Change in volume per atom and distance to the site's neighbours for a set of sulfur-doped crystals that contain phosphorus

For 14 sulfur-doped crystals that contain phosphorus we calculated the change in volume per atom and distance to the site's neighbours with GFN1-xTB, using tblite, and collected the results in the table below.

```
crystal      crystal structure                     defect  change in volume (%)  mean distance to neighbours (Å)
In5AsP4                    R3m  S-doped, cell of 30 atoms                   0.6                            2.610
In5As4P                    R3m  S-doped, cell of 30 atoms                   0.2                            2.608
In2AsP                     R3m  S-doped, cell of 28 atoms                   0.4                            2.603
In4As3P                   Pmm2  S-doped, cell of 32 atoms                   0.3                            2.603
AlGaInP3                  P3m1  S-doped, cell of 24 atoms                   1.2                            2.573
AlInP2                    P3m1  S-doped, cell of 36 atoms                   0.3                            2.566
Al2GaIn2P5                 R3m  S-doped, cell of 30 atoms                   1.0                            2.501
AlGa2AsP2                 P3m1  S-doped, cell of 24 atoms                   1.7                            2.482
Al4Ga4As5P3                 Pm  S-doped, cell of 32 atoms                   1.5                            2.462
AlP                zinc blende  S-doped, cell of 32 atoms                   1.7                            2.452
Al2Ga3As2P3                 Cm  S-doped, cell of 30 atoms                   1.4                            2.433
Al4AsP3                   Amm2  S-doped, cell of 48 atoms                   1.1                            2.424
B3P2N                   Cmc2_1  S-doped, cell of 48 atoms                   3.6                            1.888
B6PN5                       Cm  S-doped, cell of 36 atoms                   5.6                            1.853
```

The largest distance to the site's neighbours here is that of S-doped In5AsP4, 2.610 Å, and the smallest is that of S-doped B6PN5, 1.853 Å. Across the table, a larger change in volume per atom tends to go with a smaller distance to the site's neighbours. Compare S-doped AlGa2AsP2 with S-doped Al4AsP3. Although S-doped AlGa2AsP2 has the larger change in volume per atom (1.7 %, against 1.1 %), its distance to the site's neighbours of 2.482 Å is larger than the 2.424 Å of S-doped Al4AsP3. On average, the distance to the site's neighbours is 2.581 Å for the 7 crystals that contain indium, and 2.285 Å for the rest.